## Results for crystals of space group P2/m that contain bromine: volume per atom, lattice parameter b and lattice parameter c

For each of 10 crystals of space group P2/m that contain bromine, the volume per atom, lattice parameter b and lattice parameter c were calculated with PBE+D3(BJ) using GPAW and are given in the table below.

| crystal | volume per atom (Å³) | b (Å) | c (Å) |
|---|---|---|---|
| InAgI2Br2 | 32.14 | 4.19 | 7.049 |
| InCuI2Br2 | 29.79 | 4.11 | 6.774 |
| LiInI2Br2 | 30.78 | 4.09 | 6.857 |
| CuBiI2Br2 | 31.90 | 4.07 | 7.263 |
| ScAgBr4 | 28.19 | 3.89 | 7.016 |
| MgZnBr4 | 25.72 | 3.78 | 6.545 |
| GaCuBr4 | 24.77 | 3.75 | 6.491 |
| ZrHfAs2Br2 | 23.77 | 3.54 | 6.480 |
| ZrTiAs2Br2 | 22.71 | 3.52 | 6.325 |
| NbInP2Br2 | 24.31 | 3.52 | 6.894 |

Most crystals with a larger lattice parameter b also show a larger volume per atom. The tendency does not hold for InCuI2Br2 and CuBiI2Br2. Although InCuI2Br2 has the larger lattice parameter b, 4.11 Å against 4.07 Å, its volume per atom of 29.79 Å³ is smaller than the 31.90 Å³ of CuBiI2Br2. The volume per atom is largest for InAgI2Br2, at 32.14 Å³, and smallest for ZrTiAs2Br2, at 22.71 Å³. For the 4 crystals that contain iodine, the mean volume per atom is 31.15 Å³, compared with 24.91 Å³ for the others.